**Calculated mean nearest-neighbour distance and density of crystals of three elements**

The table lists the mean nearest-neighbour distance and density of 8 crystals of three elements, as calculated with optB86b-vdW in VASP. The mean atomic mass follows from the chemical formula alone and is not a result of the calculations.

| crystal | structure | mean nearest-neighbour distance (Å) | density (g/cm³) | mean atomic mass (u) |
|---|---|---|---|---|
| YVO4 | I4_1/a | 1.84 | 4.77 | 34.0 |
| VSiC2 | P3m1 | 1.91 | 3.93 | 25.8 |
| GaInN2 | R3m | 2.00 | 6.47 | 53.1 |
| GaInN2 | R-3m | 2.20 | 7.90 | 53.1 |
| TaNbC2 | P4/mmm | 2.24 | 11.00 | 74.5 |
| CdGeP2 | P-4m2 | 2.43 | 4.47 | 61.7 |
| In2Ni3Ag | P-6m2 | 2.59 | 8.50 | 85.6 |
| In5As4P | I-4m2 | 2.63 | 5.30 | 90.5 |

On the whole, a larger mean nearest-neighbour distance goes together with a higher mean atomic mass in this table. The tendency does not hold for every pair. For VSiC2, the mean nearest-neighbour distance is larger than for YVO4 (1.91 Å and 1.84 Å), but the mean atomic mass is lower (25.8 u and 34.0 u). The mean nearest-neighbour distance is largest for In5As4P, at 2.63 Å, and smallest for YVO4, at 1.84 Å.